# Calculated density of states near the Fermi level and net spin moment per atom of crystals of three elements

The table below lists the density of states near the Fermi level and net spin moment per atom of 10 crystals of three elements, all calculated with MS2 in VASP 6.6.1. We did not relax the structures again here. They come from an earlier relaxation with PBE.

```
crystal            DOS within 0.2 eV of the Fermi level (states/eV per atom)  net moment per atom (μB)
MnIr3N (Pm-3m)                                                         0.825                       1.0
Hf3V2N5 (Immm)                                                         0.302                       0.4
VGeO4 (Cmmm)                                                           0.218                       0.2
LaMn2Si2 (I4/mmm)                                                      0.568                       0.8
Mn3FeP4 (Pm)                                                           0.382                       0.6
Mn3FeSb4 (P2/m)                                                        0.448                       1.5
MnMoN2 (P-6m2)                                                         0.467                       0.8
Mn2FeIr (Heusler)                                                      0.597                       1.8
CsMn2P2 (I4/mmm)                                                       0.522                       0.8
Nb2Co3Ag (R-3m)                                                        1.018                       0.8
```

There is a rough trend in the table: a higher density of states near the Fermi level mostly comes with a larger net spin moment per atom. Take Nb2Co3Ag (density of states near the Fermi level 1.018 states/eV per atom, net spin moment per atom 0.8 μB) and Mn3FeSb4 (density of states near the Fermi level 0.448 states/eV per atom, net spin moment per atom 1.5 μB). The first has the higher density of states near the Fermi level, but its net spin moment per atom is smaller, which goes against the trend. No crystal in the table has a net spin moment per atom above that of Mn2FeIr (1.8 μB) or below that of VGeO4 (0.2 μB). Split the table in two: the 3 crystals that contain iron average 1.3 μB in net spin moment per atom, and the rest average 0.7 μB.